Maximum zone-centre phonon frequency without LO shift, longitudinal speed of sound and bulk modulus of crystals that contain hydrogen

The maximum zone-centre phonon frequency without LO shift, longitudinal speed of sound and bulk modulus of 19 crystals that contain hydrogen were calculated with UPET at the PET-OMAD-S level and are collected in the table.

| crystal | max. phonon at Γ, no LO shift (cm⁻¹) | longitudinal speed of sound (km/s) | bulk modulus (GPa) |
|---|---|---|---|
| InHO2 (Pmn2_1) | 1927.0 | 5.96 | 130 |
| SrAl2H2 (P-3m1) | 1278.3 | 5.44 | 42 |
| RbH (rock salt) | 404.6 | 3.15 | 15 |
| K2HCl (R-3m) | 567.5 | 3.98 | 15 |
| BaH2 (Pnma) | 948.1 | 3.36 | 29 |
| Ni2HN (P-4m2) | 1439.7 | 6.09 | 176 |
| BaGaSnH (P3m1) | 1150.5 | 3.56 | 40 |
| CsH (rock salt) | 387.6 | 2.23 | 9 |
| BeH2 (P3_121) | 2022.6 | 8.57 | 29 |
| SrGa2H2 (P-3m1) | 1314.2 | 4.34 | 46 |
| AlHO2 (Pmn2_1) | 2051.7 | 10.28 | 173 |
| NiH (rock salt) | 792.9 | 6.88 | 240 |
| RbGaSbH (P3m1) | 1548.5 | 3.26 | 27 |
| TiH2 (I4/mmm) | 1334.5 | 6.43 | 139 |
| KHF2 (I4/mcm) | 1629.6 | 4.37 | 28 |
| CaGaSiH (P3m1) | 1136.6 | 5.54 | 56 |
| CaGaGeH (P3m1) | 1177.5 | 4.68 | 54 |
| NaLiSiH6 (F-43m) | 1864.7 | 7.13 | 31 |
| Ca2AsH (P4/mmm) | 860.5 | 5.44 | 47 |

On the whole, the bulk modulus is higher where the longitudinal speed of sound is higher. Not every pair fits. BeH2 has a longitudinal speed of sound of 8.57 km/s and CaGaGeH one of 4.68 km/s, yet the bulk modulus of BeH2 (29 GPa) is lower than that of CaGaGeH (54 GPa).

NaLiSiH6 and CaGaSiH go against the tendency too. Although the longitudinal speed of sound of NaLiSiH6 (7.13 km/s) is higher than that of CaGaSiH (5.54 km/s), the bulk modulus of NaLiSiH6 (31 GPa) is lower than that of CaGaSiH (56 GPa). Of these crystals, NiH has the highest bulk modulus, at 240 GPa, whilst CsH has the lowest bulk modulus, at 9 GPa.